For 9 point defects in crystals that contain oxygen, the maximum atomic spin moment and maximum gap near the Fermi level were calculated with LDA using GPAW 26.7.0, and the results are collected in the table below. All structures were first relaxed with r2SCAN and then used unchanged in the calculations.

```
crystal,crystal structure,defect,max. spin moment of an atom (μB),max. gap near the Fermi level (eV)
GaCuO2,Pna2_1,"Pb-doped, cell of 32 atoms",0.3,0.60
CdSb2O6,P-31m,"Sn-doped, cell of 27 atoms",0.1,1.50
Hf2GeSnO6,–,"Nb-doped, sheet, cell of 30 atoms",0.5,2.19
Zr3TiO8,I-42m,"Bi-doped, cell of 24 atoms",0.2,2.22
Li2TiO3,C2/c,"Li-on-Ti antisite, cell of 36 atoms",0.4,2.33
YAlO3,R32,25% Ti,0.7,2.88
Mg2GeO4,spinel,"B-doped, cell of 56 atoms",0.1,3.05
MgTiO3,R-3,25% Nb,0.3,3.28
ScAl2GaO6,R3,"Al vacancy (site 1 of 2), cell of 39 atoms",0.3,4.37
```

In this table, the maximum atomic spin moment and the maximum gap near the Fermi level show no clear relationship.